Crystals that contain cadmium: band gaps

For 10 crystals that contain cadmium we calculated the band gaps with r2SCAN+D4 in VASP, and the table collects those values. Just so it's clear, the relaxation of the structures was done earlier, with PBE. You get the mean atomic mass straight from the formula, so it isn't a calculated result.

| crystal | structure | mean atomic mass (u) | band gap (eV) |
|---|---|---|---|
| Mg14CdSb | P-6m2 | 36 | 0.0 |
| Ca2ZnCdO4 | P4/mmm | 40 | 0.5 |
| MgZn3Cd2O6 | C2 | 45 | 0.9 |
| Cd2BiCl | R3m | 117 | 0.0 |
| BeCd2HgTe4 | Pm | 118 | 1.0 |
| CdTe | rock salt | 120 | 0.0 |
| CdTe | zinc blende | 120 | 1.1 |
| CdTe | P6_3/mmc | 120 | 0.0 |
| CdHg5Se6 | C2 | 132 | 1.0 |
| Cd2HgTe3 | I-4m2 | 135 | 0.4 |

Knowing the mean atomic mass of a crystal in this table doesn't really tell you much about its band gap.

Calculations of this kind do not show whether all of these crystals can be made, and some of them exist only on paper.